## Films with (11-20) faces: calculated surface energy and band gap

Each row of the table below is one of 8 films with (11-20) faces. The columns give the surface energy and band gap, which we calculated with PBE in Quantum ESPRESSO.

| crystal | crystal structure | film | surface energy (J/m²) | band gap (eV) |
|---|---|---|---|---|
| MoP(11-20) | WC type | 8.1 Å | 2.41 | 0.0 |
| Al3Ni(11-20) | R-3m | 7.2 Å | 1.24 | 0.0 |
| CuAuSn2(11-20) | P-3m1 | 6.5 Å | 0.72 | 0.0 |
| Mn2BiSb(11-20) | P-6m2 | 6.3 Å | 0.85 | 0.0 |
| Al5In2(11-20) | R-3m | 4.6 Å | 0.61 | 0.0 |
| Pt(11-20) | hcp | 5.5 Å | 1.81 | 0.0 |
| Nb2CN(11-20) | P3m1 | 9.9 Å | 1.41 | 0.0 |
| AgAu(11-20) | WC type | 10.2 Å | 0.90 | 0.0 |

The surface energy was highest for MoP(11-20) at 2.41 J/m² and lowest for Al5In2(11-20) at 0.61 J/m². Sorting the crystals by band gap did not put the surface energy in any clear order.